### Crystals of three elements: formation energy and net spin moment per atom

Calculated quantities: formation energy and net spin moment per atom. Set: 10 crystals of three elements. Method: PBE+U. Program: VASP 6.6.1. The mean atomic mass is not a calculated result. It follows directly from the chemical formula.

```
crystal   structure  formation energy (eV/atom)  mean atomic mass (u)  net moment per atom (μB)
V2S3O9           P1                      -1.945                  24.4                       0.0
VCrO3           R3c                      -2.438                  30.2                       0.2
Rb2V4O7       P-31m                      -2.287                  37.4                       0.6
Cr7PbO12        R-3                      -2.088                  38.2                       1.0
Gd2Ni5B4       C2/m                      -0.485                  59.2                       1.3
NiAg6O4      P6_3mc                      -0.239                  70.0                       0.0
Gd5Ga3B    P6_3/mcm                      -0.352                 111.8                       4.2
Gd3Cu2Au      Fd-3m                      -0.265                 132.6                       3.8
Gd2Au2Sn     P4/mbm                      -0.811                 165.4                       2.9
GdCo2Pb9     P6/mmm                       0.255                 178.3                       0.8
```

Formation energy ranges from -2.438 eV/atom for VCrO3 to 0.255 eV/atom for GdCo2Pb9. On the whole, mean atomic mass follows formation energy. Entries with a higher formation energy mostly show a higher mean atomic mass. The tendency does not hold for NiAg6O4 compared with Gd2Au2Sn. Although the formation energy of NiAg6O4 is higher (-0.239 eV/atom against -0.811 eV/atom), its mean atomic mass, 70.0 u, is lower than the 165.4 u of Gd2Au2Sn. The 3 crystals that contain vanadium have a mean formation energy of -2.223 eV/atom. The others have a mean of -0.569 eV/atom.